Take 10 crystals that contain cadmium. Their band gap on the k-point mesh, volume per atom and formation energy, as listed below, were obtained from PBE+U calculations in VASP 6.6.1. A gap below 0.1 eV counts as zero.

| crystal | gap on the k-point mesh (eV) | volume per atom (Å³) | formation energy (eV/atom) |
|---|---|---|---|
| Cr2Cd2O5 (Ima2) | 0.44 | 12.66 | -1.73 |
| Ti2CdFeO6 (Pmc2_1) | 1.92 | 10.94 | -2.64 |
| Mn2CdO5 (Cmcm) | 0.00 | 12.40 | -1.60 |
| Eu2Cd2As3 (C2/m) | 0.00 | 26.43 | -0.76 |
| Eu2CdP2 (Cmc2_1) | 0.44 | 26.50 | -0.93 |
| Gd2Cd6Si3 (P-62m) | 0.00 | 22.24 | -0.16 |
| CdCo2GeO5 (P4/nmm) | 1.36 | 12.34 | -1.50 |
| GdTbCd8Pd2 (Cmmm) | 0.00 | 22.56 | -0.36 |
| CrAlCdO4 (Imma) | 2.48 | 11.41 | -2.49 |
| TmV3CdO8 (Cc) | 1.32 | 12.64 | -2.64 |

Now compare the band gap on the k-point mesh with the formation energy. Crystals whose band gap on the k-point mesh is larger mostly have a lower formation energy. This is a tendency, not a strict rule. Not every pair follows this. For Eu2CdP2, the band gap on the k-point mesh is 0.44 eV, above the 0.00 eV of Mn2CdO5. But the formation energy of Eu2CdP2 is -0.93 eV/atom, which is higher than the -1.60 eV/atom of Mn2CdO5. Take the 6 crystals that contain oxygen as one group. Their band gap on the k-point mesh averages 1.25 eV. Everything else averages 0.11 eV.